A worked example: volume per atom and Debye temperature in crystals of space group Pmn2_1

Here we look at 11 crystals of space group Pmn2_1. For each one, the volume per atom and Debye temperature were computed with PET-MAD-S 1.6, using UPET 0.3.1, and the results are collected in the table.

```
crystal,volume per atom (Å³),elastic Debye temperature (K)
Ga2InSbAsP,25.4,281.3
TaNbO4,11.8,480.8
OsTeSe,21.0,350.2
PtIrSi2,14.6,385.6
Sr2Ca2SiGe,30.3,296.0
MoTeSe,21.7,353.2
Mg3AlBS6,19.5,411.0
ZrTiSn2,21.8,309.1
IrTeSe,22.0,254.7
TiWO5,13.1,427.2
TiPtGe2,16.7,306.2
```

The highest Debye temperature belongs to TaNbO4 (480.8 K), the lowest to IrTeSe (254.7 K). Sort the rows by Debye temperature and the volume per atom mostly drops as you go, so a higher Debye temperature usually means a smaller volume per atom. The trend breaks for MoTeSe and TiPtGe2: MoTeSe has a higher Debye temperature (353.2 K, against 306.2 K for TiPtGe2), but the volume per atom of MoTeSe is larger, at 21.7 Å³ against 16.7 Å³.